# Calculated band gap and effective hole mass of single layers

The table lists the band gap and effective hole mass of 6 single layers, as calculated with optB88-vdW in SIESTA 5.4.2. Structural relaxation was carried out in advance with r2SCAN+D3(BJ).

| crystal | band gap (eV) | hole mass (mₑ) |
|---|---|---|
| HfSeS | 0.9 | 0.21 |
| Sn2Se3S | 1.0 | 0.41 |
| Pt2Sn2SeS7 | 1.6 | 0.59 |
| MoSe2 | 1.5 | 0.67 |
| Mo2SeS3 | 1.6 | 2.89 |
| GaInS2 | 2.0 | 3.59 |

Crystals with a larger effective hole mass tend to have a larger band gap as well. This tendency is not followed by MoSe2 and Pt2Sn2SeS7. Although MoSe2 has the larger effective hole mass (0.67 mₑ against 0.59 mₑ), its band gap is smaller (1.5 eV against 1.6 eV).